Crystals of space group R-3m that contain selenium and their volume per atom and formation energy

The following table gives calculated values for the volume per atom and formation energy of 6 crystals of space group R-3m that contain selenium. All values come from SevenNet-0 calculations performed in SevenNet 0.13.0.

```
crystal     volume per atom (Å³)  formation energy (eV/atom)
Pb2SeS                      28.6                       -0.56
Rb2PbSeSO6                  19.2                       -1.45
CuBiSe2                     22.8                       -0.20
MgCdSe2                     22.4                       -0.83
Sn2SeS                      26.4                       -0.42
Ge2SeS                      21.7                       -0.17
```

No clear relation between the volume per atom and the formation energy appears in this table. The sequence Ge2SeS -0.17 eV/atom, Sn2SeS -0.42 eV/atom, Pb2SeS -0.56 eV/atom shows the formation energy shrinking with each step down the group.